**Computed density and mean nearest-neighbour distance across crystals of space group Cm**

Collected here are the density and mean nearest-neighbour distance of 12 crystals of space group Cm, as obtained from MACE-MPA-0+D3(BJ) calculations in MACE. As for the mean atomic mass, it follows from the formula rather than from the calculations.

\begin{tabular}{lrrr}
\hline
crystal & mean atomic mass (u) & density (g/cm³) & mean nearest-neighbour distance (Å) \\
\hline
ZrTi3O8 & 30 & 3.90 & 1.8906 \\
AlInS3 & 48 & 3.92 & 2.4107 \\
Ga4SeS3 & 57 & 4.12 & 2.3596 \\
LiAsSe2 & 60 & 4.84 & 2.4720 \\
Na2ZnSnSe3S & 62 & 4.21 & 2.5429 \\
Ga8Se7S & 71 & 4.89 & 2.4325 \\
Ga7InAs7P & 72 & 5.16 & 2.4445 \\
In7As2P3N2 & 77 & 5.53 & 2.4023 \\
Si7Sn9 & 79 & 4.79 & 2.5528 \\
Hf2TiSe3S3 & 82 & 6.27 & 2.5198 \\
In6TeSe2S3 & 89 & 5.03 & 2.6140 \\
Zn3In3As2PTe3 & 92 & 5.46 & 2.5030 \\
\hline
\end{tabular}

Where the mean atomic mass is higher, the mean nearest-neighbour distance is mostly larger too. An exception to the tendency is found in In7As2P3N2 and LiAsSe2, where the mean atomic mass is higher for In7As2P3N2 (77 u versus 60 u) while the mean nearest-neighbour distance of In7As2P3N2 is smaller (2.4023 Å versus 2.4720 Å). Likewise, Zn3In3As2PTe3 has a higher mean atomic mass than Si7Sn9 (92 u versus 79 u), while its mean nearest-neighbour distance is smaller, with 2.5030 Å for Zn3In3As2PTe3 against 2.5528 Å for Si7Sn9. The mean nearest-neighbour distance spans from 1.8906 Å for ZrTi3O8 up to 2.6140 Å for In6TeSe2S3.